This table contains band gaps of 8 crystals that contain copper. The values come from PBE+SOC calculations run in SIESTA. The crystal structures were relaxed with PBEsol beforehand. The column for mean atomic mass is computed from the formula alone.

| crystal | mean atomic mass (u) | band gap (eV) |
|---|---|---|
| GaCuTeSe (Cm) | 84.96 | 0.0 |
| Cu3Sb (Fm-3m) | 78.10 | 0.0 |
| CuBr (zinc blende) | 71.72 | 0.9 |
| Cu4Br3Cl (P-43m) | 66.17 | 1.0 |
| Cu2BrCl (P-4m2) | 60.61 | 1.0 |
| Cu4BrCl3 (P-43m) | 55.05 | 1.0 |
| InCuO2 (R-3m) | 52.59 | 0.4 |
| CuCl (zinc blende) | 49.50 | 1.1 |

The data show a tendency for mean atomic mass to decrease as band gap increases: entries with a larger band gap mostly have a lower mean atomic mass. The tendency does not hold for Cu4Br3Cl compared with InCuO2. With band gap values of 1.0 eV and 0.4 eV, their mean atomic masses are 66.17 u and 52.59 u, so the mean atomic mass of Cu4Br3Cl is higher. Averaged over the 4 entries that contain chlorine, the band gap is 1.0 eV, compared with 0.3 eV for the rest.